## Elastic constant C11, effective hole mass, maximum zone-centre phonon frequency without LO shift and elastic constant C12 of crystals of space group R-3m: calculated values

This exercise uses calculated data for 11 crystals of space group R-3m. The table gives elastic constant C11, effective hole mass, maximum zone-centre phonon frequency without LO shift and elastic constant C12, obtained with PBEsol in the unnamed code.

```
crystal     C11 (GPa)  hole mass (mₑ)  max. phonon at Γ, no LO shift (cm⁻¹)  C12 (GPa)
ZrSi5N8         540.6             0.6                                   926     141.43
ScAlN2          470.0             0.5                                   681     127.60
Sc3GaN4         424.0             0.7                                   661     128.12
Sc4InN5         416.6             0.4                                   639     109.31
Sc2AlIn2N5      387.8             0.6                                   661     132.07
Y4InN5          331.2             0.4                                   562      99.59
Ca3MgC4N8       110.7             0.9                                  2076      39.32
GaCuS2          102.8             0.6                                   435      37.15
LiSbSe2          90.3             0.7                                   246      26.94
KInSe2           71.6             0.5                                   189      29.91
BaHgSe2          24.0             0.7                                   255      18.99
```

There is a general trend between the maximum zone-centre phonon frequency without LO shift and the elastic constant C11. It is not strict, but a higher maximum zone-centre phonon frequency without LO shift mostly means a higher elastic constant C11. An example against the trend is Ca3MgC4N8 compared with Sc3GaN4. With 2076 cm⁻¹ against 661 cm⁻¹, Ca3MgC4N8 has the higher maximum zone-centre phonon frequency without LO shift. Its elastic constant C11, however, is lower: 110.7 GPa against 424.0 GPa. For Ca3MgC4N8 the maximum zone-centre phonon frequency without LO shift is 2076 cm⁻¹, the highest value in the table. For KInSe2 it is 189 cm⁻¹, the lowest value. Of the crystals in the table, 7 contain nitrogen. Their average maximum zone-centre phonon frequency without LO shift is 887 cm⁻¹. For the remaining crystals the average is 281 cm⁻¹.